**Crystals with the hcp structure: calculated lattice parameter c, basal-plane Drude plasma energy and basal-plane product of resistivity and mean free path**

Using the unnamed code with r2SCAN, the lattice parameter c, basal-plane Drude plasma energy and basal-plane product of resistivity and mean free path were calculated for 11 crystals with the hcp structure, and the table below presents them side by side.

| crystal | c (Å) | basal-plane Drude plasma energy (eV) | basal-plane product of resistivity and mean free path (×10⁻¹⁶ Ω m²) |
|---|---|---|---|
| Pt | 4.760 | 8.725 | 3.825 |
| Rh | 4.350 | 7.921 | 4.529 |
| Ru | 4.265 | 8.637 | 5.150 |
| Tc | 4.383 | 7.722 | 5.621 |
| Cu | 4.130 | 8.853 | 6.609 |
| Re | 4.468 | 7.011 | 7.271 |
| Au | 4.808 | 9.169 | 8.219 |
| Ag | 4.798 | 9.283 | 8.290 |
| Ti | 4.635 | 3.857 | 12.967 |
| Hf | 5.041 | 4.220 | 15.199 |
| Zr | 5.167 | 3.908 | 16.730 |

Zr stands out with a lattice parameter c of 5.167 Å, the largest in the table, while the lattice parameter c of Cu, at 4.130 Å, is the smallest. On the whole, the lattice parameter c and the basal-plane product of resistivity and mean free path rise together: where the lattice parameter c is larger, the basal-plane product of resistivity and mean free path is mostly larger too, with some exceptions. Compare Pt with Cu: Pt has the larger lattice parameter c, 4.760 Å against 4.130 Å, while its basal-plane product of resistivity and mean free path of 3.825 ×10⁻¹⁶ Ω m² is smaller than the 6.609 ×10⁻¹⁶ Ω m² of Cu.